**Films with (110) faces that contain selenium compared by mean nearest-neighbour distance, band gap, electron affinity and surface energy**

This entry covers 7 films with (110) faces that contain selenium. Their mean nearest-neighbour distance, band gap, electron affinity and surface energy were calculated with PBEsol, using the unnamed code.

```
crystal	crystal structure	film	mean nearest-neighbour distance (Å)	band gap (eV)	electron affinity (eV)	surface energy (J/m²)
GaCuSe2(110)	I-42d	13.8 Å	2.368	0.824	4.249	0.4
Cd2SeS(110)	I-42d	6.3 Å	2.498	1.606	4.135	0.4
SnSeS(110)	Imma	8.0 Å	2.557	0.673	5.143	0.3
MgSe(110)	rock salt	9.7 Å	2.637	0.770	4.029	0.9
Pb7Se2S5(110)	C2/m	8.2 Å	2.734	1.010	3.715	0.4
Pb2SeS(110)	P2/m	11.0 Å	2.787	0.650	4.150	0.5
Pb4TeSe2S(110)	P4mm	15.4 Å	2.880	0.363	4.020	0.2
```

A larger mean nearest-neighbour distance usually goes with a smaller band gap here. This is a tendency, not a strict rule. Pb7Se2S5(110) has a larger mean nearest-neighbour distance than SnSeS(110), at 2.734 Å against 2.557 Å. Yet its band gap is larger, at 1.010 eV against 0.673 eV. The band gap ranges from 0.363 eV for Pb4TeSe2S(110) to 1.606 eV for Cd2SeS(110).